### Table: density of states near the Fermi level and work function of films that contain platinum

Using VASP at the optB86b-vdW level, we calculated the density of states near the Fermi level and work function of 7 films that contain platinum. The values are listed below. The crystal structures had been relaxed with PBE before these calculations were carried out.

| crystal | crystal structure | film | DOS within 0.2 eV of the Fermi level (states/eV per atom) | work function (eV) |
|---|---|---|---|---|
| CuPt(11-20) | R-3m | 8.2 Å | 0.9 | 5.15 |
| Cu2Pt(001) | – | 11 Å, Pt at the surface | 0.7 | 5.87 |
| PtTeSe(11-20) | P-3m1 | 7.8 Å | 0.6 | 5.11 |
| CoPtSiGe(100) | P2_1 | 14.4 Å | 0.6 | 4.86 |
| TiPtSi2(010) | Pmc2_1 | 13.3 Å | 0.5 | 4.89 |
| PtIrSi2(001) | P2_1/m | 18.3 Å | 0.2 | 4.91 |
| Al3Pt2(0001) | P-3m1 | 10.5 Å | 0.2 | 4.25 |

On the whole, the work function is larger where the density of states near the Fermi level is higher. Compare CoPtSiGe(100) with PtIrSi2(001): CoPtSiGe(100) has the higher density of states near the Fermi level (0.6 states/eV per atom against 0.2 states/eV per atom) but the smaller work function (4.86 eV against 4.91 eV).